## Cohesive energies calculated for crystals that contain strontium

The table contains 13 crystals that contain strontium together with their cohesive energies, which were calculated with RPA@HF in VASP. The crystal structures used here had been relaxed beforehand with r2SCAN. Unlike the other columns, the mean atomic mass did not come from the calculations, since it follows from the formula alone.

| crystal | cohesive energy (eV/atom) | mean atomic mass (u) |
|---|---|---|
| SrZn2O3 (Immm) | 3.87 | 44 |
| Sr3PbO4 (Pm-3m) | 4.53 | 67 |
| SrCd2O3 (Immm) | 3.37 | 60 |
| BaSrO4 (Cmmm) | 4.05 | 48 |
| SrC2 (C2/m) | 5.44 | 37 |
| SrCa2O3 (Immm) | 4.85 | 36 |
| SrMg2O3 (Immm) | 4.84 | 31 |
| SrPbO2 (P4/mmm) | 4.16 | 82 |
| Sr2SiGeO6 (Fm-3m) | 5.21 | 37 |
| SrBiAsO6 (P312) | 3.77 | 52 |
| SrO (NiAs type) | 4.77 | 52 |
| SrO (P6_3/mmc) | 4.79 | 52 |
| SrMgC4 (Cmmm) | 5.14 | 27 |

SrC2 had the highest cohesive energy of all the crystals, 5.44 eV/atom, whereas the cohesive energy of SrCd2O3 was the lowest, 3.37 eV/atom. When the crystals were compared, those with a higher mean atomic mass mostly had a lower cohesive energy. An exception to this was Sr3PbO4: its mean atomic mass (67 u) was higher than that of SrZn2O3 (44 u), but its cohesive energy (4.53 eV/atom) was higher than that of SrZn2O3 (3.87 eV/atom).